Maximum shift of a host atom and density of states near the Fermi level of point defects in crystals that contain silicon, calculated values

The following table holds 13 point defects in crystals that contain silicon together with their maximum shift of a host atom and density of states near the Fermi level, all calculated by me with PBEsol in VASP.

| crystal | crystal structure | defect | max. shift of a host atom (Å) | DOS within 0.4 eV of the Fermi level (states/eV per atom) |
|---|---|---|---|---|
| TiNiSi2 | Pmmn | Ti vacancy, cell of 31 atoms | 0.331 | 0.47 |
| HfTiSi4 | F222 | Ti-on-Si antisite (10-fold site), cell of 36 atoms | 0.186 | 0.41 |
| TiWSi4 | F222 | Si vacancy (next to 9 Si, 3 Ti and 2 W), cell of 35 atoms | 0.169 | 0.34 |
| Co3PdSi4 | R3 | Co-on-Pd antisite, cell of 32 atoms | 0.104 | 0.34 |
| Pd2Si | P-62m | Si vacancy (site 1 of 2), cell of 26 atoms | 0.235 | 0.33 |
| LaIrSi3 | I4mm | Ir-on-La antisite, cell of 25 atoms | 0.150 | 0.32 |
| NiSi | Pnma | Si vacancy, cell of 31 atoms | 0.102 | 0.30 |
| Co3NiSi8 | Pm-3m | Co vacancy, cell of 23 atoms | 0.030 | 0.27 |
| YTaBe2Si2 | P-3m1 | Be interstitial, cell of 25 atoms | 0.493 | 0.26 |
| Pt4Si3Ge | Pmc2_1 | Si vacancy (site 2 of 3), cell of 31 atoms | 0.119 | 0.24 |
| Si9SnC2 | Cm | H interstitial, cell of 37 atoms | 0.909 | 0.15 |
| Be2Si2As3P | Pm | As vacancy (site 2 of 3), cell of 31 atoms | 0.433 | 0.12 |
| SiC | NiAs type | Si-on-C antisite, cell of 36 atoms | 0.185 | 0.12 |

Among these crystals, the maximum shift of a host atom of the H interstitial in Si9SnC2 is largest, at 0.909 Å, while that of the Co vacancy in Co3NiSi8 is smallest, at 0.030 Å. Sorting the crystals by density of states near the Fermi level does not bring their maximum shift of a host atom into any recognisable order.